## A table of formation energy and mean nearest-neighbour distance for crystals that contain germanium

We calculated the formation energy and mean nearest-neighbour distance of 15 crystals that contain germanium with PBEsol. The calculations used VASP. The table gives the results.

```
crystal,structure,formation energy (eV/atom),mean nearest-neighbour distance (Å)
Ni4Si3Ge,R3,-0.4228,2.36
TiCoGe,P31m,-0.6705,2.44
MgCo6Ge6,P6/mmm,-0.3166,2.42
Pr2Ge2Sn,P4/mbm,-0.7517,2.80
SrTiZn6Ge3,P-6,-0.2046,2.61
GeSn,C2/m,0.0853,2.73
Sr6GeSnO2,P4/mmm,-1.5286,2.73
Si3Ge13,P3m1,0.0152,2.42
ZrSi2GeN4O2,P1,-1.4947,1.73
ZnGeSe3,R3c,-0.2098,2.50
VMoSiGe3,Cm,-0.2969,2.61
HfSi4Ge4C,R3m,0.3399,2.26
Mn3Ge,Cu3Au type,-0.0727,2.54
Hf2Si3Ge4C,R3m,0.1817,2.32
Pd5Ge2,R-3m,-0.4288,2.51
```

HfSi4Ge4C has the highest formation energy, 0.3399 eV/atom. Sr6GeSnO2 has the lowest formation energy, −1.5286 eV/atom. Formation energy and mean nearest-neighbour distance vary without a clear pattern across the table.